The following table reports calculated effective electron mass and density for 8 crystals that contain selenium. The calculations were made with r2SCAN+rVV10, and VASP 6.6.1 was used throughout.

```
crystal,electron mass (mₑ),density (g/cm³)
GeBiSb3Se7 (P3m1),0.15,6.2
SnSe (Pnma),0.22,6.0
CdPbSeS (R3m),0.23,7.3
ZnPbTeSe (P3m1),0.32,6.0
SiSeS (P3m1),0.34,3.9
SnSeS (P3m1),0.37,5.2
SnSe2 (Ibam),0.49,4.7
AlPSe4 (I-4),0.59,4.0
```

Taken as a whole, the table shows a lower density for crystals whose effective electron mass is larger. The tendency does not hold for SnSe2 and SiSeS. With an effective electron mass of 0.49 mₑ, SnSe2 lies above SiSeS at 0.34 mₑ, yet the density of SnSe2 is higher, with 4.7 g/cm³ against 3.9 g/cm³.

Some of these crystals exist only on paper, and calculations of this type do not indicate whether all of them can be produced.